The change in volume per atom and distance to the site's neighbours of 10 point defects in crystals that contain nitrogen were calculated with AM05, using SIESTA, and are given in the table.

| crystal | crystal structure | defect | change in volume (%) | mean distance to neighbours (Å) |
|---|---|---|---|---|
| Ti4V3MoN4 | Pmm2 | 25% S | 10.131 | 2.178 |
| GeN2 | Pa-3 | P-doped, cell of 24 atoms | 0.316 | 1.995 |
| ZrMoN2 | P-6m2 | 25% Hf | -0.378 | 2.259 |
| InN | zinc blende | 6.25% S | 3.517 | 2.533 |
| Al3PN2 | P3m1 | 16.7% Cd | 1.533 | 2.189 |
| ZrHfTiN3 | P3m1 | 16.7% S | 7.872 | 2.629 |
| Si3N4 | Fd-3m | 16.7% Sb | 11.475 | 2.001 |
| Ba3AsN | Pm-3m | 12.5% Te | 0.724 | 3.918 |
| AlN | wurtzite | P-doped, cell of 36 atoms | 4.165 | 2.207 |
| HgGeN2 | P3m1 | 11.1% Li | -2.578 | 2.033 |

The largest change in volume per atom belongs to Si3N4 with 16.7% Sb (11.475 %), the smallest change in volume per atom to HgGeN2 with 11.1% Li (-2.578 %). In this set, distance to the site's neighbours does not follow change in volume per atom in any clear way.